Calculated mean nearest-neighbour distance and surface energy of films with (110) faces that contain tellurium

The table below lists mean nearest-neighbour distance and surface energy for 16 films with (110) faces that contain tellurium. All values were calculated at the MACE-MPA-0 level with MACE 0.3.16.

| crystal | crystal structure | film | mean nearest-neighbour distance (Å) | surface energy (J/m²) |
|---|---|---|---|---|
| BaTe(110) | rock salt | 7.4 Å | 3.486 | 0.535 |
| SrCaTe2(110) | P4/mmm | 16.2 Å | 3.231 | 0.292 |
| SrTe(110) | rock salt | 4.8 Å | 3.165 | 0.470 |
| ThBaTe4(110) | C2/m | 11.4 Å | 3.086 | 0.434 |
| CdTe(110) | rock salt | 12.9 Å | 2.927 | 0.240 |
| ZrWTe8(110) | P422 | 13.7 Å | 2.848 | 0.133 |
| GeSnTe2(110) | P4/mmm | 6.1 Å | 2.841 | 0.089 |
| HgTe(110) | zinc blende | 6.9 Å | 2.818 | 0.110 |
| MgCdTe2(110) | I-42d | 4.6 Å | 2.760 | 0.211 |
| ZrGeTe4(110) | Cmc2_1 | 11.5 Å | 2.746 | 0.491 |
| LaBiTe2O(110) | P4/nmm | 6.4 Å | 2.668 | 0.511 |
| ZnTe(110) | zinc blende | 10.9 Å | 2.643 | 0.201 |
| GaCuTe2(110) | I-42d | 8.5 Å | 2.578 | 0.293 |
| Cr3Te(110) | Fm-3m | 6.3 Å | 2.551 | 0.946 |
| FeTe2(110) | Pnnm | 11.9 Å | 2.505 | 0.504 |
| TaReTe2S2(110) | Imm2 | 5.1 Å | 2.477 | 0.431 |

Sorting the crystals by mean nearest-neighbour distance gives no systematic ordering of the surface energy.